For 10 films that contain cobalt, the surface energy and mean nearest-neighbour distance were calculated with PET-OMat-S. The calculations were done in UPET. The table shows the results.

| crystal | crystal structure | film | surface energy (J/m²) | mean nearest-neighbour distance (Å) |
|---|---|---|---|---|
| InCo(110) | CsCl type | 13.0 Å | 1.017 | 2.675 |
| Al3CoNi2(010) | Cmmm | 6.1 Å | 1.550 | 2.453 |
| Co2NiSi6(100) | Immm | 3.8 Å | 1.516 | 2.297 |
| CaCo2P2(100) | I4/mmm | 5.7 Å | 1.239 | 2.306 |
| FeCo(11-20) | R-3m | 6.3 Å | 2.454 | 2.412 |
| MnCo2Ge(110) | Heusler | 8.0 Å | 1.892 | 2.427 |
| CoNi2Cu2(110) | I4/mmm | 5.2 Å | 2.119 | 2.443 |
| FeCoNi(11-20) | P3m1 | 3.8 Å | 2.357 | 2.351 |
| HfCoNiSi2(100) | P4/nmm | 3.7 Å | 2.053 | 2.284 |
| MnCo(11-20) | WC type | 8.5 Å | 2.775 | 2.421 |

The mean nearest-neighbour distance ranges from 2.284 Å for HfCoNiSi2(100) to 2.675 Å for InCo(110). Knowing the mean nearest-neighbour distance of a crystal in this table does not help much to guess its surface energy. MnCo2Ge(110) and MnCo(11-20) have nearly the same mean nearest-neighbour distance, 2.427 Å and 2.421 Å. Their surface energy, however, is clearly different: 1.892 J/m² against 2.775 J/m².